# Films that contain arsenic and their electron affinity, band gap and ionisation energy

We calculated the electron affinity, band gap and ionisation energy of 12 films that contain arsenic with LDA in VASP. The results are collected in the table below. The crystal structures were relaxed beforehand with a different method, PBEsol.

| crystal | crystal structure | film | electron affinity (eV) | band gap (eV) | ionisation energy (eV) |
|---|---|---|---|---|---|
| Al2AsP(100) | Pmn2_1 | 5.9 Å | 5.350 | 0.3 | 5.6 |
| Al4GaAs5(100) | Imm2 | 6.0 Å | 5.255 | 0.2 | 5.5 |
| Ga3AsP2(100) | I-4m2 | 5.8 Å | 5.224 | 0.1 | 5.4 |
| AlIn2AsP2(11-20) | P3m1 | 6.1 Å | 4.984 | 0.5 | 5.5 |
| AlIn2As3(010) | Imm2 | 6.3 Å | 4.842 | 0.4 | 5.2 |
| Ir2SbAsS2(001) | P2_1 | 5.9 Å | 4.740 | 0.4 | 5.1 |
| In3SbAs2(110) | – | 13 Å, Sb at the surface | 4.433 | 0.2 | 4.7 |
| GaIn2As3(100) | I-4m2 | 8.4 Å | 4.304 | 0.7 | 5.1 |
| AlInSbAs(11-20) | R3m | 8.6 Å | 4.275 | 0.9 | 5.1 |
| GaInSbAs(11-20) | R3m | 8.6 Å | 4.136 | 0.8 | 4.9 |
| Al4SbAs2P(010) | Cm | 4.1 Å | 3.979 | 1.8 | 5.8 |
| BaCdAsF(100) | P4/nmm | 13.1 Å | 2.873 | 0.9 | 3.8 |

Crystals with a larger band gap mostly have a smaller electron affinity. This is a tendency, not a strict rule. Compare AlIn2AsP2(11-20) and In3SbAs2(110). AlIn2AsP2(11-20) has the larger band gap, 0.5 eV against 0.2 eV. Its electron affinity, however, is larger: 4.984 eV against 4.433 eV.